# Band gap, effective hole mass and effective electron mass of crystals that contain oxygen

For this report, 6 crystals that contain oxygen were studied. Their band gap, effective hole mass and effective electron mass, as calculated with PBEsol+D3(BJ) in SIESTA, are shown in the table. For the relaxation of the crystal structures, PBE was used, a different method from the one behind these values.

```
crystal      structure  band gap (eV)  hole mass (mₑ)  electron mass (mₑ)
MgZn2CdO4         P3m1            0.5           0.668               0.157
AlGaIn2O6        P-6m2            1.5           1.849               0.212
Al3InO6             R3            3.4           2.314               0.339
Na4SiGeS4O2         Cm            2.4           1.766               0.423
Na4SiGeS5O          Cm            2.1           1.247               0.509
CsAgH4SO5           Cm            3.0           4.463               1.026
```

Looking at the effective hole mass, the two ends of the range are CsAgH4SO5 with 4.463 mₑ and MgZn2CdO4 with 0.668 mₑ. There is a general tendency for the band gap and the effective hole mass to rise together, so a larger band gap usually comes with a larger effective hole mass. An exception is Al3InO6: its band gap is larger than that of CsAgH4SO5 (3.4 eV against 3.0 eV), yet its effective hole mass is smaller (2.314 mₑ against 4.463 mₑ). Band gaps calculated with PBEsol+D3(BJ) are usually smaller than measured ones.